This table contains calculated mean nearest-neighbour distance and density of states near the Fermi level for 13 crystals of space group Pm. Method: PBEsol. Program: VASP. Unlike the other quantities, the mean atomic mass requires no calculation beyond the formula.

```
crystal     mean atomic mass (u)  mean nearest-neighbour distance (Å)  DOS within 0.2 eV of the Fermi level (states/eV per atom)
Cd3Ni4Si3                   65.6                                2.395                                                       0.28
HfTiMo2N2                   74.4                                2.099                                                       0.44
CoNi3B4                     34.8                                1.943                                                       0.53
Hf2V2Si3Ge                  77.0                                2.480                                                       0.68
CoRu3Si3Ge                  64.9                                2.378                                                       0.58
CoNi3SiGe3                  60.1                                2.303                                                       0.30
MnCoNi2B4                   34.3                                1.945                                                       0.45
ZrHfPd2Si4                  74.4                                2.500                                                       0.37
TaVSe5                      89.5                                2.392                                                       0.66
Ga3InAs2N2                  62.7                                2.128                                                       0.12
CoAu2PtSi4                  95.0                                2.373                                                       0.36
FeNiP2Br2                   56.0                                2.254                                                       0.53
Nb3WC2N2                    64.3                                2.188                                                       0.37
```

The table shows a tendency for the mean atomic mass to be higher in crystals whose mean nearest-neighbour distance is larger. The tendency does not hold in every case. Compare CoNi3SiGe3 and HfTiMo2N2: the former has the larger mean nearest-neighbour distance (2.303 Å against 2.099 Å), but its mean atomic mass is lower (60.1 u against 74.4 u). The largest mean nearest-neighbour distance in the table belongs to ZrHfPd2Si4 (2.500 Å), the smallest mean nearest-neighbour distance to CoNi3B4 (1.943 Å). Whether each of these crystals can be synthesized is not established by these calculations, and some are known only as hypothetical structures.